### Table of crystals that contain phosphorus with density, volume per atom and formation energy

The table holds 14 crystals that contain phosphorus. It lists their density, volume per atom and formation energy. SevenNet 0.13.0 was used to compute these with SevenNet-0. The mean atomic mass is a property of the formula. The calculations do not produce it.

\begin{tabular}{lrrrr}
\hline
crystal & mean atomic mass (u) & density (g/cm³) & volume per atom (Å³) & formation energy (eV/atom) \\
\hline
AlIn3Bi2P2 (P1) & 106.42 & 5.718 & 30.902 & -0.077 \\
In5SbAs2P2 (R3m) & 90.77 & 5.098 & 29.564 & -0.180 \\
Cd3Sb2P4 (P-43m) & 78.29 & 4.821 & 26.968 & 0.186 \\
In3Sb2P (I4/mmm) & 103.16 & 6.417 & 26.694 & 0.020 \\
AlInAsP (P3m1) & 61.92 & 4.145 & 24.809 & -0.370 \\
Mg2PBr (P-6m2) & 39.87 & 2.679 & 24.718 & -0.786 \\
AlGa5As5P (P3m1) & 65.10 & 4.651 & 23.243 & -0.383 \\
Ga2SbP3 (I-4m2) & 59.02 & 4.226 & 23.192 & -0.188 \\
AlGa2P3 (Cc) & 43.23 & 3.437 & 20.882 & -0.502 \\
KYZn6P5 (I4mm) & 51.93 & 4.316 & 19.983 & -0.394 \\
Y3InP2N2 (P4/mmm) & 58.94 & 5.092 & 19.219 & -0.961 \\
Ga4AsP3 (R-3m) & 55.84 & 5.334 & 17.384 & -0.137 \\
WP2 (C2/m) & 81.93 & 9.142 & 14.881 & -0.462 \\
Ca3BiPO8 (R3m) & 37.55 & 4.371 & 14.266 & -2.219 \\
\hline
\end{tabular}

AlIn3Bi2P2 has the largest volume per atom in the table, at 30.902 Å³. Ca3BiPO8 has the smallest, at 14.266 Å³. Crystals with a larger volume per atom mostly have a higher formation energy as well. This is a tendency, not a strict rule. Mg2PBr and Ga4AsP3 go against this tendency. Mg2PBr has the larger volume per atom, 24.718 Å³ against 17.384 Å³. Yet its formation energy is lower, −0.786 eV/atom against −0.137 eV/atom. The 5 crystals that contain indium have a mean volume per atom of 26.238 Å³. The remaining crystals average 20.613 Å³.